The table below lists the formation energy, minimum optical phonon frequency and lattice parameter a of 8 crystals of space group Pmm2 that contain sulfur. All values were calculated with SevenNet-0 in SevenNet.

| crystal | formation energy (eV/atom) | min. optical phonon at Γ (cm⁻¹) | a (Å) |
|---|---|---|---|
| K2Al2TeSO2 | −1.52 | 18 | 3.230 |
| KGaSO | −1.25 | 60 | 3.343 |
| Mg3Cd3SeS5 | −0.92 | 45 | 3.823 |
| Ge8Te3Se3S2 | −0.15 | −142 | 4.083 |
| HgPbSeS | −0.28 | 11 | 4.451 |
| Ta2S5 | −0.70 | −80 | 4.629 |
| Ta3NbS10 | −0.68 | −97 | 4.670 |
| Hg2Pb2Te2SeS | −0.26 | 10 | 4.764 |

The lattice parameter a is largest for Hg2Pb2Te2SeS (4.764 Å). It is smallest for K2Al2TeSO2 (3.230 Å). The lattice parameter a and the formation energy mostly rise together in this table. Compare Ta3NbS10 with Ge8Te3Se3S2. The lattice parameter a is 4.670 Å for Ta3NbS10 and 4.083 Å for Ge8Te3Se3S2. The formation energy, however, is −0.68 eV/atom for Ta3NbS10 and −0.15 eV/atom for Ge8Te3Se3S2, so it is lower for Ta3NbS10. Negative entries in the phonon table are to be read as imaginary frequencies. An imaginary frequency indicates that the structure is unstable in the given form.